### Table of longitudinal speed of sound and Young's modulus for crystals of space group P2_1/m

Below are longitudinal speed of sound and Young's modulus for 10 crystals of space group P2_1/m. They come from calculations with PET-MAD-S 1.6, carried out in UPET 0.3.1.

| crystal | longitudinal speed of sound (km/s) | Young's modulus (GPa) |
|---|---|---|
| CdSb2 | 3.00 | 48 |
| Ba2Cd2BiAsF2 | 3.19 | 54 |
| SrSeO3 | 4.57 | 75 |
| BaSrZn2N2F2 | 4.57 | 80 |
| Ba2HI2F | 3.04 | 39 |
| Sb2Te2S | 2.58 | 30 |
| SiGeSnN4 | 7.30 | 173 |
| ZrHfTiN3 | 6.76 | 345 |
| Si5Sn | 6.57 | 116 |
| SiSn2N4 | 6.46 | 129 |

The Young's modulus is highest for ZrHfTiN3, with 345 GPa, and lowest for Sb2Te2S, with 30 GPa. Crystals with a higher longitudinal speed of sound tend to have a higher Young's modulus as well, though not in every case. For Ba2HI2F and CdSb2 the order is different: Ba2HI2F has the higher longitudinal speed of sound (3.04 km/s versus 3.00 km/s), while its Young's modulus (39 GPa) is lower than that of CdSb2 (48 GPa).